The table lists elastic constant C33, elastic constant C13, mean nearest-neighbour distance and Young's modulus for 9 crystals that contain indium. All values were calculated with SevenNet-0+D3(BJ) in SevenNet.

| crystal | C33 (GPa) | C13 (GPa) | mean nearest-neighbour distance (Å) | Young's modulus (GPa) |
|---|---|---|---|---|
| InSe (P6_3/mmc) | 53.14 | 16 | 2.66 | 24.3 |
| GaInO3 (R-3) | 242.92 | 119 | 2.00 | 170.5 |
| InS (R3m) | 46.08 | 15 | 2.53 | 42.0 |
| GaInS2 (P6_3mc) | 44.96 | 10 | 2.44 | 37.3 |
| Sr2TaInO6 (P4/mmm) | 266.98 | 79 | 2.16 | 187.2 |
| InTe (R3m) | 33.01 | 11 | 2.83 | 19.7 |
| In4BiSb3 (P-4m2) | 52.42 | 35 | 2.85 | 30.2 |
| LuIn3O6 (R3) | 191.11 | 110 | 2.15 | 150.4 |
| GaInAs2 (R3m) | 90.44 | 39 | 2.51 | 50.1 |

The elastic constant C13 of GaInO3 is 119 GPa, the highest here. The elastic constant C13 of GaInS2 is 10 GPa, the lowest here. Elastic constant C33 and elastic constant C13 tend to rise together. Where the elastic constant C33 is higher, the elastic constant C13 is mostly higher. An example that breaks the trend is InSe, whose elastic constant C33 of 53.14 GPa is higher than the 52.42 GPa of In4BiSb3, but whose elastic constant C13 of 16 GPa is lower than the 35 GPa of In4BiSb3. Mean elastic constant C13: 103 GPa for the 3 crystals that contain oxygen, 21 GPa for the rest.